**Values of formation energy, minimum direct gap and density across crystals of space group Pmc2_1 that contain sulfur**

For 8 crystals of space group Pmc2_1 that contain sulfur, the formation energy, minimum direct gap and density were calculated with PBEsol using VASP and are given below.

<table>
<tr><th>crystal</th><th>formation energy (eV/atom)</th><th>minimum direct gap (eV)</th><th>density (g/cm³)</th></tr>
<tr><td>ZnCdSeS</td><td>-0.64</td><td>0.951</td><td>5.11</td></tr>
<tr><td>NaHS</td><td>-0.70</td><td>3.034</td><td>1.43</td></tr>
<tr><td>Cd2SeS</td><td>-0.59</td><td>0.757</td><td>5.27</td></tr>
<tr><td>LiHS</td><td>-0.79</td><td>3.314</td><td>1.46</td></tr>
<tr><td>Zn2SeS</td><td>-0.73</td><td>1.625</td><td>4.83</td></tr>
<tr><td>ZnBeS2</td><td>-0.93</td><td>3.243</td><td>3.47</td></tr>
<tr><td>KHS</td><td>-0.75</td><td>3.038</td><td>1.30</td></tr>
<tr><td>GePbSeS</td><td>-0.40</td><td>0.905</td><td>6.91</td></tr>
</table>

With -0.40 eV/atom, GePbSeS shows the highest formation energy. ZnBeS2 shows the lowest, with -0.93 eV/atom. A larger minimum direct gap mostly goes with a lower formation energy. NaHS departs from this trend: its minimum direct gap of 3.034 eV exceeds the 1.625 eV of Zn2SeS, yet its formation energy of -0.70 eV/atom is higher than the -0.73 eV/atom of Zn2SeS.